# Table of minimum direct gaps for crystals that contain molybdenum

This table contains calculated values of minimum direct gaps for 10 crystals that contain molybdenum. The calculations used HSE06 and were carried out in VASP. The crystal structures were relaxed beforehand with PBE+D3(BJ). Mean atomic mass is listed for reference. It is determined by the formula and not by the calculations.

```json
[
  {"crystal": "W3MoS8", "structure": "Pmm2", "minimum direct gap (eV)": 2.00, "mean atomic mass (u)": 75.33},
  {"crystal": "W3MoSe8", "structure": "Imm2", "minimum direct gap (eV)": 1.74, "mean atomic mass (u)": 106.60},
  {"crystal": "WMoS4", "structure": "Pm", "minimum direct gap (eV)": 2.14, "mean atomic mass (u)": 68.01},
  {"crystal": "W3MoSe6S2", "structure": "Pm", "minimum direct gap (eV)": 1.54, "mean atomic mass (u)": 98.78},
  {"crystal": "W3MoSe8", "structure": "P-6m2", "minimum direct gap (eV)": 1.73, "mean atomic mass (u)": 106.60},
  {"crystal": "Mo2SeS3", "structure": "Cm", "minimum direct gap (eV)": 2.02, "mean atomic mass (u)": 61.18},
  {"crystal": "WMoSeS3", "structure": "Pm", "minimum direct gap (eV)": 1.91, "mean atomic mass (u)": 75.82},
  {"crystal": "W3MoSe2S6", "structure": "P3m1", "minimum direct gap (eV)": 1.55, "mean atomic mass (u)": 83.15},
  {"crystal": "WMoSe2S2", "structure": "Pm", "minimum direct gap (eV)": 1.99, "mean atomic mass (u)": 83.64},
  {"crystal": "W3MoSe4S4", "structure": "P-6m2", "minimum direct gap (eV)": 1.07, "mean atomic mass (u)": 90.97}
]
```

- Minimum direct gap ranges from 1.07 eV for W3MoSe4S4 to 2.14 eV for WMoS4.
- Crystals with a larger minimum direct gap mostly have a lower mean atomic mass.
- Compare W3MoSe8 (Imm2) (minimum direct gap 1.74 eV, mean atomic mass 106.60 u) with W3MoSe4S4 (minimum direct gap 1.07 eV, mean atomic mass 90.97 u). Here the crystal with the larger minimum direct gap has the higher mean atomic mass.
- Mo2SeS3 and WMoSe2S2 have nearly the same minimum direct gap (2.02 eV and 1.99 eV) but clearly different mean atomic masses (61.18 u and 83.64 u).